We have now calculated the minimum direct gap, effective hole mass and effective electron mass for 8 crystals that contain cadmium, using EV93 in VASP 6.6.1, and the results are collected in the table. For the geometry, we relied on structures relaxed earlier with r2SCAN. The mean atomic mass in the table follows from the formula alone, so no calculation was needed for it.

```
crystal	minimum direct gap (eV)	hole mass (mₑ)	mean atomic mass (u)	electron mass (mₑ)
Mg2CdSeS2 (Cmc2_1)	3.1	0.79	50.69	0.28
MgCdSnS3 (P3m1)	1.6	0.62	58.60	0.30
Zn2CdHgS4 (R3m)	1.3	0.51	71.50	0.17
MgCd4Te3Se2 (R3m)	0.9	0.34	101.47	0.13
ZnCd4Te3Se2 (R3m)	0.9	0.32	105.58	0.12
Zn2CdHgSe4 (R3m)	0.7	0.26	94.96	0.09
CdHg2SeS2 (Cmc2_1)	0.5	0.20	109.45	0.06
Cd4HgTe3Se2 (R3m)	0.5	0.18	119.10	0.07
```

Where the minimum direct gap is larger, the effective hole mass is usually larger too. If we take only the 3 crystals that contain magnesium, their mean minimum direct gap is 1.9 eV, while the rest of the table averages 0.8 eV.